Crystals of three elements: effective hole mass and effective electron mass

The table lists the effective hole mass and effective electron mass of 16 crystals of three elements. The values were calculated with revTPSS in VASP.

\begin{tabular}{lrrr}
\hline
crystal & structure & hole mass (mₑ) & electron mass (mₑ) \\
\hline
ZnCdTe2 & R3m & 0.19 & 0.09 \\
InAlN2 & R3m & 0.23 & 0.09 \\
CaZn2N2 & P-3m1 & 0.24 & 0.10 \\
AlInP2 & P-4m2 & 0.26 & 0.32 \\
CsMgBi & P4/nmm & 0.40 & 0.09 \\
Si2SnC3 & P3m1 & 0.49 & 0.29 \\
Y2CdS4 & spinel & 0.52 & 0.23 \\
Yb4S3O & Pm-3m & 0.56 & 0.35 \\
ScAuO2 & P6\_3/mmc & 0.64 & 0.60 \\
SiGe3O8 & P2/m & 1.28 & 0.26 \\
ScAgO2 & P6\_3/mmc & 1.66 & 0.56 \\
Y2CdSe4 & P3m1 & 1.82 & 0.81 \\
ScAlN2 & P-4m2 & 1.90 & 0.58 \\
ZrTiO4 & I4\_1md & 2.06 & 1.19 \\
HfGeO4 & I4\_1/amd & 2.31 & 0.43 \\
Sc3GaN4 & P-43m & 2.47 & 0.34 \\
\hline
\end{tabular}

The effective hole mass and the effective electron mass tend to rise together. A larger effective hole mass usually goes with a larger effective electron mass. Compare Sc3GaN4 and ScAuO2. The effective hole mass is 2.47 mₑ for Sc3GaN4 and 0.64 mₑ for ScAuO2. The effective electron mass is 0.34 mₑ for Sc3GaN4 and 0.60 mₑ for ScAuO2. So Sc3GaN4 has the larger effective hole mass but the smaller effective electron mass. The mean effective electron mass is 0.56 mₑ for the 6 crystals that contain oxygen. It is 0.29 mₑ for the rest.